On the density of states near the Fermi level, surface energy and mean nearest-neighbour distance of films with (010) faces

The table below lists the density of states near the Fermi level, surface energy and mean nearest-neighbour distance of 18 films with (010) faces, as they were calculated with PBEsol in the unnamed plane-wave code.

```
crystal	crystal structure	film	DOS within 0.2 eV of the Fermi level (states/eV per atom)	surface energy (J/m²)	mean nearest-neighbour distance (Å)
CuAg2Sn(010)	P2_1/m	9.1 Å	0.26	0.823	2.71
Cu4Pd(010)	I4/m	3.7 Å	0.35	1.851	2.47
NiPt3Si4(010)	P2_1/m	3.5 Å	0.39	1.462	2.29
TaWSi4(010)	Cmmm	11.9 Å	0.41	2.481	2.56
PtGe(010)	Pnma	7.4 Å	0.42	1.389	2.46
ScZrGa2Ge2(010)	Amm2	9.7 Å	0.44	1.380	2.75
ZrHfSi2(010)	P2_1/m	7.5 Å	0.46	2.080	2.53
W2C(010)	Pbcn	9.1 Å	0.55	3.511	2.07
Ba2SrSi6(010)	C2/m	6.0 Å	0.56	0.722	2.72
HfTi3N4(010)	C2/m	4.6 Å	0.58	3.120	2.05
NbW2SiGe5(010)	Cm	4.7 Å	0.63	1.859	2.60
TiSi(010)	Cmmm	12.3 Å	0.69	1.401	2.62
Ti3SeS2(010)	Cm	6.5 Å	0.78	1.724	2.41
Y2AlRe2Sb(010)	Amm2	4.2 Å	0.83	1.671	2.67
Hf3P2(010)	Pnma	5.3 Å	0.87	2.282	2.57
Rh2Sn(010)	Pnma	6.3 Å	1.05	1.824	2.62
Ta3WMo2(010)	Amm2	4.8 Å	1.07	3.437	2.54
Sc6As2S(010)	C2/m	3.7 Å	1.38	1.402	2.58
```

The highest density of states near the Fermi level in the table was that of Sc6As2S(010), 1.38 states/eV per atom, and the lowest was that of CuAg2Sn(010), 0.26 states/eV per atom. Across these crystals, the surface energy did not follow the density of states near the Fermi level in any recognisable way.